## The electron affinity and band gap of films with (10-10) faces

We calculated the electron affinity and band gap of 9 films with (10-10) faces using r2SCAN+rVV10 as implemented in VASP. The table below collects the values. The calculations started from structures that had already been relaxed with PBEsol.

| crystal | crystal structure | film | electron affinity (eV) | band gap (eV) |
|---|---|---|---|---|
| SiC(10-10) | NiAs type | 5.0 Å | 5.741 | 0.3 |
| InN(10-10) | wurtzite | 9.2 Å | 4.806 | 0.5 |
| GaN(10-10) | wurtzite | 11.0 Å | 3.982 | 1.9 |
| ScGaO3(10-10) | P6_3/mmc | 8.6 Å | 3.606 | 1.9 |
| Ge(10-10) | P6_3/mmc | 10.4 Å, H-capped | 3.509 | 0.9 |
| SnC(10-10) | wurtzite | 15.4 Å, H-capped | 2.854 | 1.8 |
| AlN(10-10) | wurtzite | 13.5 Å | 2.728 | 3.2 |
| MgO(10-10) | wurtzite | 14.3 Å | 2.255 | 3.4 |
| LiBr(10-10) | wurtzite | 10.7 Å | 1.759 | 5.7 |

The largest electron affinity belonged to SiC(10-10) (5.741 eV), the smallest to LiBr(10-10) (1.759 eV). Broadly, the crystals with the larger band gaps were those with the smaller electron affinities. Not every pair followed this tendency. GaN(10-10) had the larger band gap (1.9 eV against 0.9 eV for Ge(10-10)), yet its electron affinity was larger: 3.982 eV against 3.509 eV.